Distance to the site's neighbours and change in volume per atom of point defects in crystals that contain cadmium

For 12 point defects in crystals that contain cadmium, the distance to the site's neighbours and change in volume per atom were calculated with PET-OMat-S+D3(BJ) in UPET and collected in the table below.

| crystal | crystal structure | defect | mean distance to neighbours (Å) | change in volume (%) |
|---|---|---|---|---|
| Al2CdS4 | spinel | In-doped, cell of 28 atoms | 2.5997 | 2.239 |
| LiCdPO4 | C2 | Hg-doped, +1.6% biaxial strain in the (110) plane, cell of 35 atoms | 2.2840 | 0.349 |
| InCdAgSe3 | Cm | Al-doped, cell of 36 atoms | 2.4301 | -0.988 |
| ZnCdTeSe | R3m | Bi-doped, cell of 28 atoms | 2.9236 | 2.755 |
| CdSiP2 | I-42d | Mo-doped, cell of 40 atoms | 2.3737 | -1.084 |
| Cd2Hg3Te5 | R3m | 16.7% Al | 2.7282 | -0.936 |
| CdHgBr4 | P-4m2 | Te-doped, +0.75% biaxial strain in the (001) plane, cell of 24 atoms | 2.6977 | 0.142 |
| CdHg4Te5 | I-4m2 | 12.5% In | 2.8397 | 0.932 |
| MgCdI2Br2 | Pmm2 | 12.5% Te | 2.7502 | 0.508 |
| Cr2CdO4 | spinel | Ga-doped, cell of 28 atoms | 1.9270 | -2.694 |
| CdGeP2 | I-42d | Bi-doped, cell of 40 atoms | 2.6371 | 2.296 |
| Zn5CdTeSe5 | Cm | 10% Cu | 2.4145 | -0.961 |

The largest distance to the site's neighbours was calculated for Bi-doped ZnCdTeSe, at 2.9236 Å, and the smallest distance to the site's neighbours for Ga-doped Cr2CdO4, at 1.9270 Å. A larger distance to the site's neighbours mostly went together with a larger change in volume per atom. An exception was Al-doped InCdAgSe3: its distance to the site's neighbours of 2.4301 Å was larger than the 2.2840 Å of Hg-doped LiCdPO4, yet its change in volume per atom, -0.988 %, was smaller than that of Hg-doped LiCdPO4, 0.349 %. Averaged over the 3 crystals that contain mercury, the distance to the site's neighbours was 2.7552 Å, and over the rest 2.4822 Å.